## Calculated density and elastic constant C44 for crystals that contain cadmium

We now look at 12 crystals that contain cadmium. Their density and elastic constant C44, as given below, come from PET-OMAD-S calculations carried out in UPET 0.3.1. Calculations of this kind do not tell us whether all of these crystals can actually be made. Some of them exist only on paper.

```
crystal              density (g/cm³)  C44 (GPa)
CaHfCd2Sn4 (P4/mmm)              8.3         29
Cd2AsH (P4/mmm)                  7.0         22
Cd2SnSe3 (I4/mmm)                6.8         19
CdSnBiSb (R3m)                   6.5          6
Cd3Sb2 (Pn-3m)                   6.4          4
CdS (rock salt)                  6.1         32
Ti3CdC (Pm-3m)                   6.1         81
SrZnCdAs2 (P3m1)                 5.9         23
Zn3CdSe3S (R3m)                  5.2         22
Zn3CdHgS5 (R3m)                  5.2         21
Mg2Zn2CdS5 (I-4m2)               3.5         30
K4CdAs2 (R-3m)                   2.7          5
```

The density ranges from 2.7 g/cm³ for K4CdAs2 up to 8.3 g/cm³ for CaHfCd2Sn4. If we compare the density with the elastic constant C44, no consistent pattern appears for these crystals. The 3 crystals that contain tin have a mean density of 7.2 g/cm³, while the others have a mean of 5.3 g/cm³.